### Computed band gap, surface energy, electron affinity and ionisation energy of films with (100) faces that contain selenium

This table holds calculated values, not measured ones: the band gap, surface energy, electron affinity and ionisation energy of 13 films with (100) faces that contain selenium, obtained with PBEsol in GPAW 26.7.0.

| crystal | crystal structure | film | band gap (eV) | surface energy (J/m²) | electron affinity (eV) | ionisation energy (eV) |
|---|---|---|---|---|---|---|
| Te5Se(100) | C2 | 17.6 Å | 0.40 | 0.7 | 4.48 | 4.89 |
| Ga2SeS(100) | Pmn2_1 | 5.6 Å | 0.33 | 0.7 | 5.11 | 5.44 |
| Pb5TeSe4(100) | C2/m | 6.3 Å | 0.48 | 0.5 | 4.14 | 4.62 |
| Mg3TeSeS(100) | Imm2 | 6.4 Å | 2.10 | 0.5 | 3.34 | 5.45 |
| ZnCd2SeS2(100) | I-4m2 | 8.1 Å | 1.52 | 0.4 | 4.21 | 5.72 |
| Zn3TeSeS(100) | Imm2 | 8.1 Å | 1.56 | 0.4 | 3.74 | 5.30 |
| Cu2GeSe3(100) | Imm2 | 4.0 Å | 0.56 | 0.4 | 4.22 | 4.77 |
| CdPbSe2(100) | Pmn2_1 | 8.1 Å | 1.19 | 0.3 | 4.02 | 5.21 |
| ZrHfSe4(100) | I-4m2 | 5.3 Å | 0.77 | 0.3 | 5.07 | 5.84 |
| GePbSeS(100) | Pmn2_1 | 4.0 Å | 1.10 | 0.3 | 3.66 | 4.76 |
| Cd2Hg3Te4Se(100) | Imm2 | 6.8 Å | 1.00 | 0.2 | 4.10 | 5.10 |
| ZnHg2Te2Se(100) | Imm2 | 4.4 Å | 1.29 | 0.2 | 3.83 | 5.11 |
| Cd2TeSe(100) | P4/nmm | 8.3 Å | 0.85 | 0.2 | 3.87 | 4.72 |

A larger band gap usually goes with a smaller electron affinity here. ZnCd2SeS2(100) and Cd2TeSe(100) go against this: with 1.52 eV against 0.85 eV, ZnCd2SeS2(100) has the larger band gap, while its electron affinity (4.21 eV) is larger than that of Cd2TeSe(100) (3.87 eV). The band gap ranges from 0.33 eV for Ga2SeS(100) to 2.10 eV for Mg3TeSeS(100).